## A table of crystals of three elements with volume per atom and density

The volume per atom and density below are computed values. We got them with PET-OMAD-S in UPET 0.3.1, for 10 crystals of three elements. The mean atomic mass is here for reference. It's fixed by the formula, not computed.

```
crystal  structure  volume per atom (Å³)  density (g/cm³)  mean atomic mass (u)
AlBN2          R3m                  8.20             3.33                 16.45
ZrSi3O8       Cmmm                  9.04             4.64                 25.29
Al2SbAs      P-3m1                 20.45             5.09                 62.66
W2MoSe9       Cmmm                 31.42             5.17                 97.86
Cd3TeS2     Cmc2_1                 27.53             5.32                 88.16
ZrVSi2      Pmn2_1                 15.02             5.48                 49.58
Zn5CdO6         Cm                 12.45             5.95                 44.61
ZrTi4N5       Immm                  9.83             5.96                 35.27
SnTeSe        P3m1                 26.70             6.74                108.43
Ir3WO8         R-3                  9.73            12.63                 74.04
```

The volume per atom runs from 8.20 Å³ for AlBN2 up to 31.42 Å³ for W2MoSe9. Put the mean atomic mass next to the volume per atom. Mostly, when one goes up, so does the other. Here's an exception. The mean atomic mass of Ir3WO8, 74.04 u, is higher than the 49.58 u of ZrVSi2. Even so, the volume per atom of Ir3WO8 is smaller: 9.73 Å³, where ZrVSi2 has 15.02 Å³.